The following table contains the calculated mean nearest-neighbour distance, elastic constant C11 and shear modulus for 14 crystals that contain carbon. All values were obtained with PET-MAD-S 1.6 in UPET.

| crystal | mean nearest-neighbour distance (Å) | C11 (GPa) | shear modulus (GPa) |
|---|---|---|---|
| Ca2Y2Bi2C (P-6m2) | 2.79 | 69.3 | 24 |
| AlInTeC (R3m) | 2.19 | 136.3 | 25 |
| Y3PbC (Pm-3m) | 2.66 | 164.3 | 58 |
| InC (rock salt) | 2.39 | 246.7 | 61 |
| Ti2WSiC2 (P6_3mc) | 2.20 | 315.2 | 119 |
| Nb3CN2 (P-3m1) | 2.20 | 355.1 | 86 |
| TiWMoC2 (R3m) | 2.11 | 389.6 | 105 |
| Zr6CN5 (P-3m1) | 2.30 | 391.4 | 140 |
| Zr5CN4 (R-3m) | 2.30 | 395.8 | 142 |
| NbMoC2 (P4/mmm) | 2.21 | 398.8 | 121 |
| Ta4Nb3C7 (R-3m) | 2.23 | 402.5 | 132 |
| Zr2Hf2C3N (R-3m) | 2.30 | 423.8 | 156 |
| Hf2TaC3 (P-3m1) | 2.27 | 445.5 | 163 |
| Si4GeC5 (R3m) | 1.89 | 464.1 | 170 |

The shear modulus ranged from 24 GPa for Ca2Y2Bi2C to 170 GPa for Si4GeC5. Crystals with a higher shear modulus generally had a higher elastic constant C11, although the trend was not strict.

For Zr6CN5 and NbMoC2, the relation was reversed: Zr6CN5 had the higher shear modulus (140 GPa, compared with 121 GPa), yet its elastic constant C11 (391.4 GPa) was lower than that of NbMoC2 (398.8 GPa). An additional deviation was observed between Zr5CN4 and Ta4Nb3C7. Compared with Ta4Nb3C7, Zr5CN4 showed a higher shear modulus (142 GPa against 132 GPa), while its elastic constant C11 was lower (395.8 GPa against 402.5 GPa). Averaged over the 3 crystals that contain zirconium, the shear modulus was 146 GPa, whereas the average over the rest was 97 GPa.